**Screening results: density of states near the Fermi level, degree of spin polarisation near the Fermi level and net spin moment per atom for crystals that contain iron**

The table below lists the density of states near the Fermi level, degree of spin polarisation near the Fermi level and net spin moment per atom of 6 crystals that contain iron, all calculated with PBE in GPAW with local orbitals.

| crystal | DOS within 0.2 eV of the Fermi level (states/eV per atom) | degree of spin polarisation (%) | net moment per atom (μB) |
|---|---|---|---|
| Fe3Pt (Cu3Au type) | 1.13 | 62.12 | 2.1 |
| GaFe3 (Cu3Au type) | 0.46 | 36.32 | 1.7 |
| Fe2Sb (P4/nmm) | 0.81 | 30.26 | 1.6 |
| Fe2As (P4/nmm) | 0.90 | 70.97 | 1.1 |
| Fe4Si3Sn (R3) | 0.83 | 73.92 | 0.5 |
| AlFe (CsCl type) | 1.11 | 74.26 | 0.3 |

The net spin moment per atom spans from 0.3 μB for AlFe up to 2.1 μB for Fe3Pt. Crystals with a larger net spin moment per atom mostly have a lower degree of spin polarisation near the Fermi level, though the trend is not strict. Not every crystal fits, though. Fe3Pt has a net spin moment per atom of 2.1 μB against 1.6 μB for Fe2Sb, but its degree of spin polarisation near the Fermi level, at 62.12 %, is higher than the 30.26 % of Fe2Sb.